**Memo on elastic constant C11, Debye temperature and maximum zone-centre phonon frequency without LO shift of crystals of three elements**

The table below lists the elastic constant C11, Debye temperature and maximum zone-centre phonon frequency without LO shift of 16 crystals of three elements, which I calculated with SevenNet-0 in SevenNet. Unlike the calculated columns, the mean atomic mass needs nothing beyond the formula.

\begin{tabular}{lrrrrr}
\hline
crystal & structure & C11 (GPa) & elastic Debye temperature (K) & mean atomic mass (u) & max. phonon at Γ, no LO shift (cm⁻¹) \\
\hline
ErAgSn & half-Heusler & 93 & 167.1 & 131.3 & 138.08 \\
MnCr2Sb3 & P-3m1 & 113 & 267.1 & 87.4 & 251.30 \\
NaLiHg & P-6m2 & 25 & 125.5 & 76.8 & 258.34 \\
TiReGe & P-62m & 266 & 246.9 & 102.2 & 262.72 \\
Co3NiPt & P3m1 & 224 & 234.6 & 86.1 & 279.80 \\
Al3CoCu & P3m1 & 171 & 404.1 & 40.7 & 320.41 \\
Mg3HgS4 & P3m1 & 78 & 265.9 & 50.2 & 341.46 \\
Fe2Co5Ni3 & P3m1 & 273 & 409.7 & 58.2 & 343.81 \\
MgFeCo2 & Heusler & 207 & 396.6 & 49.5 & 351.77 \\
NaPbO2 & P4/mmm & 120 & 341.1 & 65.5 & 368.36 \\
Zr2SN & R-3m & 239 & 408.3 & 57.1 & 370.92 \\
ZrVN2 & P4/mmm & 399 & 503.5 & 42.5 & 462.26 \\
CdSnO3 & R-3 & 229 & 337.8 & 55.8 & 566.08 \\
ErTaC2 & R-3m & 311 & 410.3 & 93.1 & 663.20 \\
HfCrC2 & R-3m & 306 & 499.7 & 63.6 & 704.47 \\
AlWN2 & P3m1 & 221 & 329.7 & 59.7 & 730.80 \\
\hline
\end{tabular}

In general, a higher elastic constant C11 goes with a higher Debye temperature in this set, with some exceptions. An example against the trend: TiReGe has a higher elastic constant C11 than Al3CoCu, 266 GPa compared with 171 GPa, and still a lower Debye temperature, 246.9 K compared with 404.1 K. ZrVN2 has the highest Debye temperature in the table, at 503.5 K, and NaLiHg the lowest Debye temperature, at 125.5 K.